This entry lists 12 point defects in crystals that contain titanium together with their maximum shift of a host atom, maximum gap near the Fermi level and defect formation energy, which I obtained from PBEsol calculations in Quantum ESPRESSO 7.5.

```
crystal     crystal structure                                                     defect  max. shift of a host atom (Å)  max. gap near the Fermi level (eV)  defect formation energy (eV)
SrTiO3                   Amm2                               Ti vacancy, cell of 29 atoms                           0.17                               2.331                          15.4
BaTiO3                    R3m                               Ti vacancy, cell of 34 atoms                           0.28                               2.503                          14.4
Mg2Ti3O8               P6_3mc                 Mg vacancy (4-fold site), cell of 25 atoms                           0.18                               1.958                           8.4
TiCoAs           half-Heusler                               As vacancy, cell of 23 atoms                           0.04                               0.389                           5.7
BaTiSi3O9               P-6c2                          Ti interstitial, cell of 29 atoms                           0.35                               3.413                           3.9
MgTiAlInN4               P3m1  N vacancy (next to 1 Al, 1 In and 3 Mg), cell of 31 atoms                           0.56                               0.850                           1.7
ZrHf2TiO8               I-42m                           O interstitial, cell of 25 atoms                           0.77                               3.077                           1.7
TiHg4GeSe8                 C2                 Se vacancy (site 3 of 4), cell of 27 atoms                           1.00                               0.976                           1.6
HfTiO4                P-42_1m                        Ti-on-Hf antisite, cell of 24 atoms                           0.11                               2.082                           1.6
HfTiSi2O8               I-4m2          Ti-on-Si antisite (site 1 of 2), cell of 36 atoms                           0.14                               2.627                           0.1
TiSiO4                   Cmmm                        Ti-on-Si antisite, cell of 24 atoms                           0.15                               1.355                          -0.8
Ti3N2O3                  Cmcm                          Li interstitial, cell of 49 atoms                           0.16                               1.627                          -1.5
```

I see no clear relation between the maximum shift of a host atom and the defect formation energy in this table.

I treat the defects as neutral and give their energies for atoms exchanged with the pure elements.